## Crystals that contain oxygen compared by minimum direct gap and effective hole mass

Below are the minimum direct gap and effective hole mass of 10 crystals that contain oxygen. They come from PBEsol calculations in CP2K. All geometries had been optimized with r2SCAN before this work. Unlike the other columns, the mean atomic mass needs no calculation. The formula gives it.

```json
[
  {"crystal": "CaAg2O2", "structure": "I4_1/amd", "minimum direct gap (eV)": 1.208, "hole mass (mₑ)": 0.4, "mean atomic mass (u)": 58},
  {"crystal": "SiGe3O8", "structure": "P2/m", "minimum direct gap (eV)": 2.138, "hole mass (mₑ)": 1.3, "mean atomic mass (u)": 31},
  {"crystal": "Y12SiO20", "structure": "I23", "minimum direct gap (eV)": 2.894, "hole mass (mₑ)": 1.7, "mean atomic mass (u)": 43},
  {"crystal": "LaYGa2O6", "structure": "I-42m", "minimum direct gap (eV)": 3.483, "hole mass (mₑ)": 0.8, "mean atomic mass (u)": 46},
  {"crystal": "SrHfO3", "structure": "I4/mcm", "minimum direct gap (eV)": 4.162, "hole mass (mₑ)": 2.1, "mean atomic mass (u)": 63},
  {"crystal": "HfSiGe2O8", "structure": "Cmmm", "minimum direct gap (eV)": 2.187, "hole mass (mₑ)": 1.7, "mean atomic mass (u)": 40},
  {"crystal": "Sr3HfSnO7", "structure": "I4mm", "minimum direct gap (eV)": 3.308, "hole mass (mₑ)": 1.3, "mean atomic mass (u)": 56},
  {"crystal": "BaSrCa2Sb2O", "structure": "I4mm", "minimum direct gap (eV)": 0.533, "hole mass (mₑ)": 0.2, "mean atomic mass (u)": 81},
  {"crystal": "Si2GeSnO8", "structure": "Immm", "minimum direct gap (eV)": 2.510, "hole mass (mₑ)": 1.3, "mean atomic mass (u)": 31},
  {"crystal": "TiSi2O6", "structure": "C222", "minimum direct gap (eV)": 4.174, "hole mass (mₑ)": 2.0, "mean atomic mass (u)": 22}
]
```

For effective hole mass, SrHfO3 stands at the top with 2.1 mₑ. BaSrCa2Sb2O stands at the bottom with 0.2 mₑ. Crystals with a larger effective hole mass tend to have a larger minimum direct gap. HfSiGe2O8 and LaYGa2O6 go against this trend. The effective hole mass of HfSiGe2O8 is larger (1.7 mₑ against 0.8 mₑ). Yet its minimum direct gap is smaller: 2.187 eV against 3.483 eV. The mean effective hole mass is 1.6 mₑ among the 5 crystals that contain silicon and 1.0 mₑ among the remaining ones.

The results do not establish that all these crystals can be prepared. A number of them are known only in theory.